## Computed Fermi velocity, density and mean nearest-neighbour distance across crystals of space group Pmm2

The table below lists the Fermi velocity, density and mean nearest-neighbour distance of 10 crystals of space group Pmm2, all calculated with PBE in GPAW 26.7.0.

| crystal | mean Fermi velocity (×10⁵ m/s) | density (g/cm³) | mean nearest-neighbour distance (Å) |
|---|---|---|---|
| Ti3Zn | 1.4 | 5.255 | 2.8120 |
| Ti2CN | 2.3 | 4.890 | 2.1799 |
| TaCrCN | 3.1 | 10.936 | 2.1112 |
| TiVCu2 | 3.2 | 6.886 | 2.6019 |
| TiTaCu2 | 3.5 | 9.811 | 2.7338 |
| Hf2SN | 3.6 | 11.304 | 2.4126 |
| Hf2TeN | 3.7 | 11.507 | 2.5158 |
| TiNbCu2 | 3.7 | 7.440 | 2.7044 |
| AlBSbP | 4.8 | 4.076 | 2.2091 |
| TiTaSi2 | 4.8 | 7.705 | 2.6071 |

For TiVCu2 3.2 ×10⁵ m/s, TiNbCu2 3.7 ×10⁵ m/s, TiTaCu2 3.5 ×10⁵ m/s there is no steady trend in the Fermi velocity as the group is descended. Comparing the density with the Fermi velocity row by row, no consistent pattern shows up.